# Table of net spin moments per atom: crystals of space group P4/mmm

Listed below are 18 crystals of space group P4/mmm together with their net spin moments per atom. The values come from WC calculations performed in FLEUR. Structural relaxation was carried out beforehand with r2SCAN, and the resulting structures were used without further change. Unlike the other columns, the mean atomic mass is obtained from the formula rather than from the calculations.

```
crystal     mean atomic mass (u)  net moment per atom (μB)
Ti3CrN4                       31                       0.3
TiCrN2                        32                       0.6
Mn4Al5Co                      41                       0.9
Ba2TiRuO6                     52                       0.1
AlGaFe2Co4                    56                       1.2
FeNi                          57                       1.6
Fe3Co2Ni                      57                       2.1
Mn4Ga5Ni                      63                       1.0
FeNi6Sn                       66                       0.6
CoNi6Sn                       66                       0.5
ZrRuPb2O6                     70                       0.2
TaFePb2O6                     75                       0.4
Mn2TeSe                       79                       0.0
Hf3CrN4                       80                       0.3
Ni6PtSn                       83                       0.2
Mn4In5Ni                      85                       1.3
Mn2CoPt                       91                       2.2
CoPt                         127                       1.1
```

The net spin moment per atom is largest for Mn2CoPt and smallest for Mn2TeSe, with values of 2.2 μB and 0.0 μB respectively. No clear relation between the mean atomic mass and the net spin moment per atom is apparent in this table. Of the crystals in the table, 6 contain cobalt. Their mean net spin moment per atom is 1.3 μB, while that of the rest is 0.6 μB.

Not every crystal considered here is necessarily one that can be made, and calculations of this kind do not settle the question. Some exist only on paper.